# Calculated surface energy and minimum direct gap for films that contain fluorine

Below are 17 films that contain fluorine. For each one, the table gives surface energy and minimum direct gap. The values come from PBEsol calculations in VASP.

| crystal | crystal structure | film | surface energy (J/m²) | minimum direct gap (eV) |
|---|---|---|---|---|
| CaF2(111) | fluorite | 15.6 Å | 0.42 | 7.05 |
| K2SiF6(110) | Fm-3m | 11.5 Å | 0.18 | 6.97 |
| SrF2(001) | Pnma | 7.4 Å | 0.53 | 6.41 |
| SrCa2F6(100) | I4/mmm | 7.8 Å | 0.59 | 5.73 |
| NaF(110) | rock salt | 13.1 Å | 0.66 | 4.98 |
| Na2HF(110) | P4/mmm | 4.7 Å | 0.25 | 4.15 |
| BaIF(100) | P4/nmm | 11.5 Å | 0.37 | 3.66 |
| SnF2(111) | fluorite | 10.0 Å | 0.15 | 3.14 |
| LiSbBr2F2(100) | Pmn2_1 | 7.8 Å | 0.09 | 3.10 |
| ScOF(010) | P2_1/c | 7.7 Å | 2.04 | 2.73 |
| Cs2PtF6(110) | Fm-3m | 12.7 Å | 0.14 | 2.44 |
| BaLiTeF(100) | P4/nmm | 8.9 Å | 0.58 | 2.03 |
| Cs2PdF6(110) | Fm-3m | 9.5 Å | 0.15 | 2.03 |
| Cd3Br4F2(100) | I4/mmm | 15.8 Å | 0.11 | 1.77 |
| Li4NF(001) | I4_1/a | 9.8 Å | 0.79 | 1.10 |
| ZnCdNF(11-20) | P3m1 | 6.8 Å | 0.65 | 0.22 |
| RhF3(11-20) | R-3c | 4.9 Å | 1.14 | 0.21 |

The minimum direct gap ranges from 0.21 eV for RhF3(11-20) to 7.05 eV for CaF2(111). In this table, minimum direct gap and surface energy show no clear relation.